The table below lists the density, shear modulus and lattice parameter a of 10 crystals of space group P3m1 that contain arsenic. All values were calculated with PBEsol in VASP.

| crystal | density (g/cm³) | shear modulus (GPa) | a (Å) |
|---|---|---|---|
| In4Sb2AsP | 5.481 | 21.9 | 4.4154 |
| In3SbAs2 | 5.618 | 23.5 | 4.4094 |
| In3SbAsP | 5.401 | 24.0 | 4.3552 |
| AlInSbAs | 4.897 | 26.3 | 4.3233 |
| Ga3InSb3As | 5.557 | 26.8 | 4.3014 |
| GaInSbAs | 5.571 | 27.5 | 4.3015 |
| Al3Sb2As | 4.072 | 31.1 | 4.2478 |
| Ga2InAs3 | 5.402 | 34.5 | 4.1041 |
| Al6Sb2AsP3 | 3.360 | 37.2 | 4.0507 |
| Ga2BAs3 | 5.297 | 52.5 | 3.7972 |

There is a tendency here: a higher shear modulus usually goes along with a smaller lattice parameter a. The trend is not followed by GaInSbAs and Ga3InSb3As. The shear modulus of GaInSbAs is higher (27.5 GPa, against 26.8 GPa for Ga3InSb3As), while the lattice parameter a of GaInSbAs, at 4.3015 Å, is larger than the 4.3014 Å of Ga3InSb3As. The highest shear modulus belongs to Ga2BAs3 (52.5 GPa), and the lowest to In4Sb2AsP (21.9 GPa). On average, the shear modulus is 26.4 GPa for the 7 crystals that contain indium and 40.3 GPa for the remaining ones.